Outward shift of the neighbours and maximum shift of a host atom for a set of gallium vacancies

Here are calculated values for 11 gallium vacancies, covering outward shift of the neighbours and maximum shift of a host atom, obtained with PBE+D3(BJ) using GPAW 26.7.0.

| crystal | crystal structure | defect | mean outward shift of neighbours (Å) | max. shift of a host atom (Å) |
|---|---|---|---|---|
| GaIn3TeSe3 | P3m1 | Ga vacancy, cell of 31 atoms | -0.544 | 1.013 |
| Ga3InTeSe3 | P3m1 | Ga vacancy (site 3 of 3), +2% biaxial strain in the (0001) plane, cell of 31 atoms | 0.101 | 0.926 |
| Ga3InSe4 | P3m1 | Ga vacancy (site 3 of 3), cell of 31 atoms | -0.444 | 0.842 |
| Ga3InTe2S2 | P3m1 | Ga vacancy (site 2 of 3), cell of 31 atoms | -0.327 | 0.935 |
| Ga2TeSe | P3m1 | Ga vacancy (site 3 of 4), cell of 31 atoms | -0.610 | 1.736 |
| Ga6TeSe5 | Cm | Ga vacancy (site 6 of 6), cell of 35 atoms | -0.341 | 1.185 |
| Ga3InSe2S2 | P3m1 | Ga vacancy (next to 1 Ga and 3 Se), cell of 31 atoms | 0.203 | 1.264 |
| Ga8Te3Se3S2 | P3m1 | Ga vacancy (site 2 of 8), cell of 47 atoms | -0.537 | 0.904 |
| Ga3Se2S | Cm | Ga vacancy (site 6 of 6), cell of 35 atoms | -0.303 | 1.195 |
| Ga5InTe6 | Cm | Ga vacancy (site 5 of 5), cell of 35 atoms | -0.285 | 0.752 |
| GaSe | P-6m2 | Ga vacancy (site 1 of 2), cell of 31 atoms | -0.599 | 1.186 |

The outward shift of the neighbours spans from -0.610 Å for the Ga vacancy in Ga2TeSe up to 0.203 Å for the Ga vacancy in Ga3InSe2S2. Sorting by maximum shift of a host atom tells little about the outward shift of the neighbours here, as the two do not appear to be related. Averaged over the 6 entries that contain indium, the outward shift of the neighbours is -0.216 Å, while the remaining crystals average -0.478 Å. Despite a very similar maximum shift of a host atom, 0.926 Å and 0.935 Å, the outward shift of the neighbours of the Ga vacancy in Ga3InTeSe3 (0.101 Å) is clearly different from that of the Ga vacancy in Ga3InTe2S2 (-0.327 Å).